## Table: shear modulus, mean nearest-neighbour distance and bulk modulus for crystals that contain aluminium

For 8 crystals that contain aluminium we calculated the shear modulus, mean nearest-neighbour distance and bulk modulus with PBE in VASP, and the results are in the table below.

| crystal | shear modulus (GPa) | mean nearest-neighbour distance (Å) | bulk modulus (GPa) |
|---|---|---|---|
| YSc2AlN4 (P2/m) | 126 | 2.2287 | 186.65 |
| LaYAl2O6 (Imm2) | 103 | 1.9985 | 183.00 |
| Y2AlN3 (Immm) | 89 | 2.2426 | 167.21 |
| ScAl2GaN4 (Pm) | 81 | 1.9312 | 169.16 |
| Al5Ni2Cu3 (P4/mmm) | 56 | 2.5360 | 135.78 |
| Al5SbAs3P (R3m) | 38 | 2.4726 | 64.86 |
| Al3InSb4 (P-43m) | 26 | 2.7254 | 46.31 |
| Li2ZnAl (Heusler) | 22 | 2.6916 | 38.93 |

There is a rough trend that the mean nearest-neighbour distance is smaller where the bulk modulus is higher. The trend breaks for YSc2AlN4 and ScAl2GaN4. YSc2AlN4 has a bulk modulus of 186.65 GPa and ScAl2GaN4 one of 169.16 GPa, yet the mean nearest-neighbour distance is 2.2287 Å for YSc2AlN4 and 1.9312 Å for ScAl2GaN4, so larger for YSc2AlN4. In terms of mean nearest-neighbour distance, ScAl2GaN4 sits at the low end with 1.9312 Å and Al3InSb4 at the high end with 2.7254 Å. These results don't settle whether each crystal can be made. Some of them have only ever existed on paper.